Crystals of space group Cmcm that contain arsenic: maximum zone-centre phonon frequency without LO shift, volume per atom and minimum optical phonon frequency

The table below lists maximum zone-centre phonon frequency without LO shift, volume per atom and minimum optical phonon frequency for 8 crystals of space group Cmcm that contain arsenic. All values were calculated at the PET-OMat-S level with UPET.

\begin{tabular}{lrrr}
\hline
crystal & max. phonon at Γ, no LO shift (cm⁻¹) & volume per atom (Å³) & min. optical phonon at Γ (cm⁻¹) \\
\hline
FeAsO4 & 844.9 & 12.2 & 127.3 \\
Li2NiAs2 & 352.2 & 16.7 & 107.3 \\
Na2NiAs2 & 332.1 & 21.2 & 57.9 \\
K2PdAs2 & 275.1 & 29.3 & 46.3 \\
K4As3 & 237.4 & 34.2 & 36.9 \\
Na2PdAs2 & 276.4 & 23.3 & 36.7 \\
Cs2PdAs2 & 280.5 & 35.8 & 31.9 \\
Al2GaAs3 & 335.8 & 22.7 & -183.6 \\
\hline
\end{tabular}

In this table the minimum optical phonon frequency is highest for FeAsO4 and lowest for Al2GaAs3, with values of 127.3 cm⁻¹ and -183.6 cm⁻¹. Crystals with a higher minimum optical phonon frequency tend to have a smaller volume per atom, though not in every case. K4As3 and Al2GaAs3 do not follow this tendency. K4As3 has the higher minimum optical phonon frequency (36.9 cm⁻¹ against -183.6 cm⁻¹), but its volume per atom (34.2 Å³) is larger than that of Al2GaAs3 (22.7 Å³).

Negative entries in the phonon frequency table denote imaginary frequencies. Their presence shows that the structure is not stable in this form.